### A table of gap between filled and empty levels and defect formation energy for point defects in crystals that contain oxygen

Using GPAW with PBEsol, the gap between filled and empty levels and defect formation energy were calculated for 8 point defects in crystals that contain oxygen, and the table below gives the values.

```
crystal  crystal structure                                                                    defect  gap between filled and empty levels (eV)  defect formation energy (eV)
ZrO2                  Pnma                                         He interstitial, cell of 25 atoms                                      4.25                           0.0
HfO2                P2_1/c                                              Hf vacancy, cell of 23 atoms                                      0.00                          17.4
MoPO5                 P4/n                                              Mo vacancy, cell of 27 atoms                                      0.30                           9.7
ZnIn2O4             spinel                                              In vacancy, cell of 27 atoms                                      0.00                           8.2
ZrTi3O8                 Pm                                 O vacancy (site 5 of 8), cell of 23 atoms                                      0.49                           5.7
ScAl3O6              P-3m1                                       Al-on-Sc antisite, cell of 40 atoms                                      3.49                           1.6
Mg2ZnO3              P-3m1  H interstitial, +3% biaxial strain in the (0001) plane, cell of 25 atoms                                      0.00                           2.6
SrSnO3                Imma                                              Sr vacancy, cell of 29 atoms                                      0.00                           9.3
```

Where the gap between filled and empty levels is larger, the defect formation energy is mostly lower. Against this trend, the Mo vacancy in MoPO5 has a larger gap between filled and empty levels than the H interstitial in Mg2ZnO3 (0.30 eV and 0.00 eV), but a defect formation energy that is higher, 9.7 eV as opposed to 2.6 eV.

In what follows, defects are neutral, and each energy assumes that atoms are exchanged with the pure elements.